Calculations with r2SCAN, carried out in VASP, provide the band gaps of the 7 crystals of space group P2/c listed below. All crystal structures had been relaxed with PBE before the present calculations were made. The mean atomic mass is included for reference. It is determined by the formula, not by the calculations.

| crystal | band gap (eV) | mean atomic mass (u) |
|---|---|---|
| YNbO4 | 3.78 | 41 |
| ZrTiO4 | 3.17 | 34 |
| YSbO4 | 3.08 | 46 |
| NaSbSe2 | 0.89 | 76 |
| HfWO4 | 0.00 | 71 |
| TiWO4 | 0.00 | 49 |
| ZrWO4 | 0.00 | 57 |

- Separating the 3 crystals that contain tungsten from the rest gives mean band gaps of 0.00 eV and 2.73 eV, respectively.
- The data indicate that mean atomic mass and band gap tend to move in opposite directions. A higher mean atomic mass is mostly accompanied by a smaller band gap.
- The tendency is not followed by NaSbSe2 and TiWO4. Here NaSbSe2 has the higher mean atomic mass, 76 u compared with 49 u, while its band gap of 0.89 eV is larger than the value of 0.00 eV for TiWO4.